**Density of states near the Fermi level and Fermi velocity of crystals of space group I4mm**

The density of states near the Fermi level and Fermi velocity of 8 crystals of space group I4mm are shown below. They were computed with VASP 6.6.1 at the LAK level. The crystal structures had been relaxed with PBE before these calculations. The mean atomic mass comes from the formula alone, not from the calculations.

<table>
<tr><th>crystal</th><th>DOS within 0.2 eV of the Fermi level (states/eV per atom)</th><th>mean atomic mass (u)</th><th>mean Fermi velocity (×10⁵ m/s)</th></tr>
<tr><td>CoPdPt</td><td>0.584</td><td>120.14</td><td>5.59</td></tr>
<tr><td>AlRhRu</td><td>1.271</td><td>76.99</td><td>2.70</td></tr>
<tr><td>CoNiPd</td><td>0.873</td><td>74.68</td><td>3.44</td></tr>
<tr><td>CoCuRu</td><td>0.865</td><td>74.52</td><td>3.90</td></tr>
<tr><td>FeCoPd</td><td>0.570</td><td>73.73</td><td>4.13</td></tr>
<tr><td>AlCuRu</td><td>0.958</td><td>63.87</td><td>3.01</td></tr>
<tr><td>AlCoRu</td><td>0.602</td><td>62.33</td><td>3.66</td></tr>
<tr><td>CoNiCu</td><td>0.665</td><td>60.39</td><td>3.79</td></tr>
</table>

Among these crystals, the Fermi velocity is highest for CoPdPt and lowest for AlRhRu. The values are 5.59 ×10⁵ m/s and 2.70 ×10⁵ m/s. The table shows a tendency. The higher the density of states near the Fermi level, the lower the Fermi velocity, in most cases. The tendency does not hold for CoCuRu and AlCoRu. The density of states near the Fermi level of CoCuRu is higher: 0.865 states/eV per atom against 0.602 states/eV per atom. But its Fermi velocity is higher: 3.90 ×10⁵ m/s against 3.66 ×10⁵ m/s.